### Effective electron mass, volume per atom and effective hole mass for crystals of space group F-43m

We start from a table of 9 crystals of space group F-43m. For each one it gives the effective electron mass, volume per atom and effective hole mass, as calculated with PBEsol in VASP 6.6.1.

| crystal | electron mass (mₑ) | volume per atom (Å³) | hole mass (mₑ) |
|---|---|---|---|
| CsRbTlBiCl6 | 0.3 | 35.919 | 0.18 |
| LiLu4AlS8 | 0.4 | 21.953 | 0.56 |
| CsRbYTlCl6 | 0.7 | 35.119 | 0.59 |
| MgZrAlIr | 1.2 | 16.345 | 0.62 |
| LiTiAlPd | 2.2 | 14.118 | 1.19 |
| BaCaScTaO6 | 0.5 | 13.303 | 1.28 |
| HfSi5N8 | 0.5 | 9.146 | 1.35 |
| RbKPtCl6 | 0.7 | 26.145 | 2.46 |
| MgZnCo4O8 | 0.8 | 9.338 | 3.07 |

If we order the crystals by effective hole mass, the volume per atom mostly falls along the list. A case that runs against it is RbKPtCl6, whose effective hole mass of 2.46 mₑ exceeds the 1.19 mₑ of LiTiAlPd, while its volume per atom of 26.145 Å³ is larger than the value for LiTiAlPd, 14.118 Å³.

If we separate the 3 crystals that contain chlorine from the rest, the mean volume per atom is 32.394 Å³ for the first group and 14.034 Å³ for the second. In this set, no crystal has a volume per atom above that of CsRbTlBiCl6 (35.919 Å³), and none has one below that of HfSi5N8 (9.146 Å³).